Calculated mean nearest-neighbour distance, ionisation energy and electron affinity of 12 sheets that contain tungsten are given below. Method: PBE+D3(BJ). Program: VASP 6.6.1.

```
crystal           form  mean nearest-neighbour distance (Å)  ionisation energy (eV)  electron affinity (eV)
WMoTe4        2 layers                               2.7403                   4.649                    3.73
WTeSe     single layer                               2.6077                   4.766                    3.38
WSe2          4 layers                               2.5373                   4.810                    3.80
WS2           3 layers                               2.4085                   5.123                    3.97
W2Se3S    single layer                               2.4735                   5.172                    3.51
WMoS4         4 layers                               2.4029                   5.203                    4.25
WMoSe3S       2 layers                               2.4680                   5.310                    4.08
Cu2WS4        3 layers                               2.2607                   5.690                    4.19
TaWS4     single layer                               2.4269                   5.736                    5.60
WS3           2 layers                               2.2041                   5.825                    4.74
V2WMoO10      2 layers                               1.7308                   5.879                    5.76
WO2           4 layers                               2.0520                   6.115                    5.00
```

- Crystals with a larger mean nearest-neighbour distance mostly have a lower ionisation energy.
- One exception: WMoSe3S, with mean nearest-neighbour distance 2.4680 Å, has an ionisation energy of 5.310 eV, while WS2, with mean nearest-neighbour distance 2.4085 Å, has 5.123 eV. So WMoSe3S has the larger mean nearest-neighbour distance but its ionisation energy is higher.
- Mean nearest-neighbour distance ranges from 1.7308 Å for V2WMoO10 to 2.7403 Å for WMoTe4.